**Crystals of space group Pmm2 that contain arsenic: band gap and lattice parameter a**

Below are band gap and lattice parameter a for 6 crystals of space group Pmm2 that contain arsenic. The values were computed with rVV10, using the unnamed code.

```
crystal        band gap (eV)  a (Å)
Al2B2AsN3                1.1  3.038
Ga2B2AsN3                1.0  3.102
GaB3As2N2                0.2  3.177
TiAl2GaSb2As2            0.0  4.238
InB3As2N2                0.0  3.298
AlGa2BAs4                0.0  3.950
```

Lattice parameter a: maximum 4.238 Å (TiAl2GaSb2As2), minimum 3.038 Å (Al2B2AsN3). Crystals with a larger lattice parameter a mostly have a smaller band gap. Of the crystals listed, 3 contain aluminium. Their mean lattice parameter a is 3.742 Å, against 3.192 Å for the others.